The distance to the site's neighbours, maximum atomic spin moment and gap between filled and empty levels of antimony-doped crystals from calculation

For 9 antimony-doped crystals, the table gives the distance to the site's neighbours, maximum atomic spin moment and gap between filled and empty levels as calculated with PBEsol in VASP.

\begin{tabular}{lrrrrr}
\hline
crystal & crystal structure & defect & mean distance to neighbours (Å) & max. spin moment of an atom (μB) & gap between filled and empty levels (eV) \\
\hline
Mg4TeSe3 & P-43m & Sb-doped, cell of 32 atoms & 2.79 & 0.24 & 0.00 \\
MgCu2SiS4 & Pmn2\_1 & Sb-doped, cell of 32 atoms & 2.51 & 0.13 & 0.00 \\
Si3Ge3N8 & P31c & Sb-doped, cell of 28 atoms & 2.04 & 0.19 & 0.00 \\
Na2GeO3 & Cmc2\_1 & Sb-doped, cell of 36 atoms & 1.99 & 0.18 & 0.10 \\
K2Se3 & Cc & Sb-doped, cell of 30 atoms & 2.59 & 0.20 & 0.12 \\
Ba2ZrO4 & I4/mmm & Sb-doped, cell of 35 atoms & 2.14 & 0.25 & 0.27 \\
K2HgO2 & I4/mmm & Sb-doped, cell of 25 atoms & 1.94 & 0.18 & 0.46 \\
Si3GeO8 & C2 & Sb-doped, cell of 24 atoms & 1.98 & 0.21 & 0.54 \\
SiO2 & P4\_12\_12 & Sb-doped, cell of 24 atoms & 1.98 & 0.21 & 0.58 \\
\hline
\end{tabular}

The crystals with a larger gap between filled and empty levels mostly have a smaller distance to the site's neighbours. Sb-doped K2Se3 runs against this tendency: its gap between filled and empty levels is larger than that of Sb-doped Si3Ge3N8 (0.12 eV vs. 0.00 eV), but its distance to the site's neighbours is larger (2.59 Å vs. 2.04 Å). Sb-doped Ba2ZrO4 and Sb-doped Na2GeO3 also run counter to the trend, with gap between filled and empty levels values of 0.27 eV and 0.10 eV but distance to the site's neighbours values of 2.14 Å and 1.99 Å, respectively, i.e., a larger gap between filled and empty levels but a larger distance to the site's neighbours for Sb-doped Ba2ZrO4. Crystals that contain oxygen (5 in the table) average 0.39 eV in gap between filled and empty levels, the others 0.03 eV.